Calculated values of the change in volume per atom and substitution energy are reported for 8 scandium-doped crystals. UPET 0.3.1 was used throughout, with PET-OMAD-S as the method.

| crystal | crystal structure | defect | change in volume (%) | substitution energy (eV) |
|---|---|---|---|---|
| CaIn2 | P6_3/mmc | Sc-doped, cell of 36 atoms | -1.3 | 0.64 |
| CaHfAs2 | R-3m | Sc-doped, −0.5% biaxial strain in the (0001) plane, cell of 28 atoms | 0.2 | -0.22 |
| ZrAg | R-3m | Sc-doped, cell of 32 atoms | 0.1 | -0.16 |
| Nb2PC | P6_3/mmc | Sc-doped, cell of 32 atoms | 0.4 | -0.63 |
| NbSF2 | P4/mmm | Sc-doped, cell of 32 atoms | 0.4 | -3.46 |
| LaHg | CsCl type | Sc-doped, cell of 32 atoms | -1.6 | 0.50 |
| Zr2Hf2CN3 | R3m | Sc-doped, cell of 32 atoms | -0.3 | 0.00 |
| HfTiN2 | P4/mmm | Sc-doped, cell of 32 atoms | 0.8 | -0.76 |

The substitution energy ranges from -3.46 eV for Sc-doped NbSF2 to 0.64 eV for Sc-doped CaIn2. A tendency for the change in volume per atom to be smaller in crystals whose substitution energy is higher can be seen in the table. A deviation is observed for Sc-doped CaIn2 compared with Sc-doped LaHg. Its substitution energy is higher (0.64 eV against 0.50 eV), but its change in volume per atom (-1.3 %) is larger than that of Sc-doped LaHg (-1.6 %). The defects are considered in the neutral state, with energies given for exchange of atoms with the pure elements.